Each row is one of 7 crystals of space group P-3m1, with its calculated degree of spin polarisation near the Fermi level, formation energy and volume per atom. The method was r2SCAN, and the program was VASP 6.6.1.

| crystal | degree of spin polarisation (%) | formation energy (eV/atom) | volume per atom (Å³) |
|---|---|---|---|
| Nb2CrCN2 | 4.4 | −0.91 | 10.408 |
| Ta2CrC3 | 17.2 | −0.47 | 10.527 |
| Cr3NiAs4 | 46.5 | −0.35 | 16.418 |
| Cr3NiBi4 | 57.6 | 0.10 | 22.632 |
| Cr3NiSb4 | 65.7 | −0.15 | 20.320 |
| Rb2ZnCuCl6 | 100.0 | −1.52 | 25.232 |
| Rb2ZnCoCl6 | 100.0 | −1.60 | 25.433 |

Degree of spin polarisation near the Fermi level and volume per atom go together, as a rule. A higher degree of spin polarisation near the Fermi level mostly comes with a larger volume per atom. Cr3NiSb4 and Cr3NiBi4 go against this. Cr3NiSb4 has the higher degree of spin polarisation near the Fermi level (65.7 % against 57.6 %) but the smaller volume per atom (20.320 Å³ against 22.632 Å³). For Cr3NiAs4 46.5 %, Cr3NiSb4 65.7 %, Cr3NiBi4 57.6 %, the degree of spin polarisation near the Fermi level shows no steady trend down the group.